**Table of computed volume per atom, elastic constant C13 and transverse speed of sound for crystals of space group P4/mmm**

Calculations with AM05 in SIESTA provided the volume per atom, elastic constant C13 and transverse speed of sound of the 7 crystals of space group P4/mmm collected in the following table.

```
crystal,volume per atom (Å³),C13 (GPa),transverse speed of sound (km/s)
TaMoC2,10.54,144.84,4.2
Ba2ZrHfO6,14.57,78.97,3.8
Ba2ZrSnO6,14.53,75.07,3.8
TiSF2,17.56,24.57,4.3
HfSF2,20.48,13.67,3.1
ZrSF2,21.24,12.15,3.6
KGeI2Br,37.91,7.61,1.7
```

A larger volume per atom is, for the most part, accompanied by a lower elastic constant C13. Ba2ZrHfO6 and Ba2ZrSnO6 do not follow the tendency. The volume per atom is 14.57 Å³ for Ba2ZrHfO6 and 14.53 Å³ for Ba2ZrSnO6, so larger for Ba2ZrHfO6, while the elastic constant C13 of Ba2ZrHfO6 (78.97 GPa) is higher than that of Ba2ZrSnO6 (75.07 GPa). On average, the elastic constant C13 is 16.80 GPa for the 3 crystals that contain sulfur and 76.62 GPa for the others.